Maximum atomic spin moment and formation energy of crystals that contain cobalt

All values in the table are calculated results: the maximum atomic spin moment and formation energy of 10 crystals that contain cobalt, obtained with PBE+U in VASP.

```
crystal             max. spin moment of an atom (μB)  formation energy (eV/atom)
LaCoO3 (P-1)                                     2.9                      -2.620
Ca3Co2O6 (R-3c)                                  3.0                      -2.422
MnCo2P2O8 (P2_1/c)                               4.7                      -2.284
CoWO3F2 (Cmcm)                                   2.8                      -2.234
V2Co4O9 (P-3c1)                                  2.7                      -1.784
Li4Co3NiO8 (R-3m)                                1.5                      -1.711
K5CoO4 (Pmn2_1)                                  2.9                      -1.446
CoRhO3 (Cmcm)                                    2.7                      -1.185
Gd2Cr3Co14 (R-3m)                                7.0                      -0.011
Eu12InCo6 (Im-3)                                 6.8                       0.098
```

Knowing the formation energy of a crystal in this table does not tell us much about its maximum atomic spin moment. Gd2Cr3Co14 comes out with the largest maximum atomic spin moment in the table, 7.0 μB, while Li4Co3NiO8 has the smallest, 1.5 μB.